# Comparing crystals of space group Pm by volume per atom and density

For 15 crystals of space group Pm, the table gives the volume per atom and density as calculated with PBE+D3(BJ). The calculations were run in GPAW. Unlike the other columns, the mean atomic mass needs no calculation, since it is fixed by the formula alone.

```
crystal        mean atomic mass (u)  volume per atom (Å³)  density (g/cm³)
Mo4Se3S5                      65.08                  18.2              5.9
HfTiBrN2Cl                    61.62                  18.8              5.4
NbMoSe2S2                     68.49                  19.1              6.0
W4Te3S5                      106.54                  19.9              8.9
ReW2MoSe8                    106.80                  20.2              8.8
ZrHfSeS5                      63.62                  20.6              5.1
HfTiSe2S2                     74.74                  21.1              5.9
TiPtTe2Se2                   109.35                  22.6              8.0
W3MoTe5Se3                   126.87                  22.9              9.2
Zr2Sn2Se3S5                   68.09                  23.4              4.8
W3MoTe8                      139.02                  24.4              9.5
Zr2Hf2Te3Se5                 109.76                  25.9              7.0
Nb2Bi2TeSe7                  107.01                  26.2              6.8
BiSb3Te3Se3                  119.40                  29.3              6.8
AlGaIn2Te2Se2                 92.44                  29.5              5.2
```

At 9.5 g/cm³, the density of W3MoTe8 is the highest in this set, while Zr2Sn2Se3S5 has the lowest density, 4.8 g/cm³. As a general tendency, the mean atomic mass and the density rise together: crystals whose mean atomic mass is higher usually have a higher density. W4Te3S5 and BiSb3Te3Se3 are one counterexample. The mean atomic mass of BiSb3Te3Se3 (119.40 u) is higher than that of W4Te3S5 (106.54 u), but the density of BiSb3Te3Se3 (6.8 g/cm³) is lower than that of W4Te3S5 (8.9 g/cm³). With a volume per atom of 29.3 Å³ against 19.9 Å³ for W4Te3S5, the atoms of BiSb3Te3Se3 take up more room. This is why BiSb3Te3Se3 is the less dense of the two even though its atoms are heavier, since density is the mean atomic mass divided by the volume per atom. If only the 4 crystals that contain tungsten are considered, the mean density is 9.1 g/cm³. The remaining crystals give a mean of 6.1 g/cm³. For ReW2MoSe8 the mean atomic mass is 106.80 u, and for Nb2Bi2TeSe7 it is 107.01 u, which is almost the same. The density, on the other hand, is 8.8 g/cm³ for ReW2MoSe8 and 6.8 g/cm³ for Nb2Bi2TeSe7.